## Table of change in volume per atom and substitution energy for point defects in crystals that contain nickel

The table lists the change in volume per atom and substitution energy of 8 point defects in crystals that contain nickel, calculated with PBEsol in Quantum ESPRESSO.

| crystal | crystal structure | defect | change in volume (%) | substitution energy (eV) |
|---|---|---|---|---|
| Ni | fcc | Zn-doped, cell of 27 atoms | 0.66 | -0.40 |
| CoNiB2 | C2/m | Cu-doped, cell of 24 atoms | 0.69 | 1.21 |
| MgNi2Sb | Heusler | Pb-doped, cell of 32 atoms | 0.70 | 0.81 |
| Al2CoNi | P4/mmm | Zn-doped, cell of 32 atoms | 1.66 | 1.41 |
| MnAl2Ni3 | P4/mmm | Pd-doped, cell of 24 atoms | 1.75 | -0.33 |
| Ni3Sn2S2 | R-3m | Te-doped, cell of 28 atoms | 2.28 | 1.28 |
| CoNiSi4 | P4/mmm | In-doped, −1% biaxial strain in the (001) plane, cell of 24 atoms | 2.48 | 1.92 |
| NiSi2 | fluorite | Sb-doped, cell of 24 atoms | 4.23 | 1.86 |

No crystal in the table exceeds the substitution energy of In-doped CoNiSi4, which is 1.92 eV, and none falls below that of Zn-doped Ni, which is -0.40 eV. Crystals with a higher substitution energy tend to have a larger change in volume per atom.

Cu-doped CoNiB2 and Pd-doped MnAl2Ni3 run against this tendency. Although the substitution energy of Cu-doped CoNiB2 is higher, 1.21 eV as against -0.33 eV, its change in volume per atom (0.69 %) is smaller than that of Pd-doped MnAl2Ni3 (1.75 %). The mean substitution energy is 1.51 eV for the 3 crystals that contain cobalt and 0.64 eV for all others. Defect energies are for neutral defects, with atoms exchanged with the pure elements.